## Crystals of space group I4/mmm that contain aluminium and their formation energy and shear modulus

Calculations with PET-OMAD-S, run in UPET, provide the formation energy and shear modulus of the 9 crystals of space group I4/mmm that contain aluminium listed below. Mean atomic masses are fixed by the chemical formula and therefore require no calculation. The calculations say nothing about whether all of these crystals can be prepared, and some of them have so far existed only on paper.

```
crystal,formation energy (eV/atom),mean atomic mass (u),shear modulus (GPa)
Y2Sc2AlN5,-1.727,36.5,137
YAlIn2N4,-0.607,50.2,113
Al4Pt,-0.363,60.6,41
Ti6Ta5NbAl12,-0.320,67.0,65
SrAl2Ag2,-0.250,71.5,22
TaAl2Ru,-0.225,84.0,57
Al4Cu,-0.067,34.3,35
AlTl5Bi6,0.032,191.9,11
Al3W2,0.092,89.7,40
```

As a rule, those crystals whose shear modulus is higher have a formation energy that is lower. Not every pair follows the trend. Al3W2, whose shear modulus is higher than that of SrAl2Ag2 (40 GPa versus 22 GPa), has a formation energy of 0.092 eV/atom, which is higher than the -0.250 eV/atom found for SrAl2Ag2. Of all the entries, Y2Sc2AlN5 shows the highest shear modulus (137 GPa) and AlTl5Bi6 the lowest (11 GPa).